On the maximum shift of a host atom and defect formation energy of point defects in crystals that contain niobium

The table below lists the maximum shift of a host atom and defect formation energy of 10 point defects in crystals that contain niobium, as calculated with SevenNet-0 in SevenNet.

```
crystal     crystal structure                                             defect  max. shift of a host atom (Å)  defect formation energy (eV)
Ta2Nb4C3                 C2/m  Ta-on-Nb antisite (site 1 of 2), cell of 27 atoms                          0.010                          -0.2
NbP                    I4_1md                        P vacancy, cell of 35 atoms                          0.056                           1.0
HfNbN2                  P-6m2                       Nb vacancy, cell of 35 atoms                          0.074                           1.6
TaNbC2                   R-3m                        C vacancy, cell of 27 atoms                          0.090                           0.5
Nb3Pt                   Pm-3n                       Nb vacancy, cell of 31 atoms                          0.116                           2.1
Nb3MoN4                  Pmm2                       Mo vacancy, cell of 31 atoms                          0.149                           0.4
NbCo4Pt                 F-43m                Pt-on-Co antisite, cell of 24 atoms                          0.150                          -0.4
TaNbVN3                   P-6                 V-on-Ta antisite, cell of 36 atoms                          0.155                           0.3
NbWC2                   P-6m2                       Nb vacancy, cell of 31 atoms                          0.360                           3.1
Zr3TiNb2N6                 Cm                   O interstitial, cell of 25 atoms                          0.378                          -0.5
```

The maximum shift of a host atom ranged from 0.010 Å for the Ta-on-Nb antisite in Ta2Nb4C3 to 0.378 Å for the O interstitial in Zr3TiNb2N6. Knowing the maximum shift of a host atom of a crystal in this table gave little indication of its defect formation energy. Each defect was neutral, and its energy was defined for atoms exchanged with the pure elements.